For this exercise we calculated the density of states near the Fermi level, degree of spin polarisation near the Fermi level and maximum atomic spin moment of 10 crystals of space group R-3m with WC, using FLEUR, and collected the results in the table. The structures used here were not relaxed with the same method: they had been relaxed with PBE beforehand. No calculation is behind the mean atomic mass. The formula of each crystal determines it.

| crystal | DOS within 0.2 eV of the Fermi level (states/eV per atom) | degree of spin polarisation (%) | mean atomic mass (u) | max. spin moment of an atom (μB) |
|---|---|---|---|---|
| MnFe4Ni2 | 1.631 | 18.09 | 57 | 2.5 |
| PrY | 6.325 | 78.20 | 115 | 2.2 |
| Fe4Ni2Pt | 1.102 | 71.46 | 77 | 2.8 |
| GdY | 1.833 | 20.62 | 123 | 7.1 |
| FeNi2Pt | 1.065 | 64.33 | 92 | 2.7 |
| FeRu | 1.254 | 3.04 | 78 | 2.0 |
| Mn2GaTlCo4 | 0.765 | 41.10 | 77 | 2.8 |
| Sm | 7.738 | 84.88 | 150 | 5.9 |
| Co4PdPt | 1.144 | 58.61 | 90 | 1.9 |
| CoPt | 1.101 | 65.82 | 127 | 1.9 |

We looked for a link between the maximum atomic spin moment and the density of states near the Fermi level in this table and found none that is clear.